The table below lists the lattice parameter a, shear modulus and elastic constant C33 of 13 crystals with the hcp structure, all calculated with PET-OMAD-S in UPET.

| crystal | a (Å) | shear modulus (GPa) | C33 (GPa) |
|---|---|---|---|
| Be | 2.255 | 133.7 | 308.2 |
| Rh | 2.678 | 133.4 | 477.1 |
| Re | 2.751 | 131.1 | 502.4 |
| Tc | 2.722 | 103.5 | 464.2 |
| Ti | 2.902 | 47.7 | 195.6 |
| Hf | 3.171 | 45.2 | 175.7 |
| Ag | 2.854 | 40.9 | 183.2 |
| Pd | 2.719 | 34.2 | 285.2 |
| Zr | 3.186 | 28.7 | 155.7 |
| Sc | 3.279 | 25.2 | 79.0 |
| Y | 3.600 | 21.5 | 64.7 |
| Al | 2.825 | 19.5 | 128.2 |
| Li | 3.068 | 4.5 | 26.6 |

There is a general tendency for the shear modulus to be higher where the elastic constant C33 is higher. Re and Be are a case where the tendency fails, since Re has the higher elastic constant C33 (502.4 GPa compared with 308.2 GPa) but a shear modulus that is lower (131.1 GPa compared with 133.7 GPa). Likewise, Pd has a higher elastic constant C33 than Hf (285.2 GPa and 175.7 GPa respectively), but the shear modulus of Pd is lower, with 34.2 GPa against 45.2 GPa. Of the crystals in the table, Be has the highest shear modulus (133.7 GPa) and Li has the lowest shear modulus (4.5 GPa).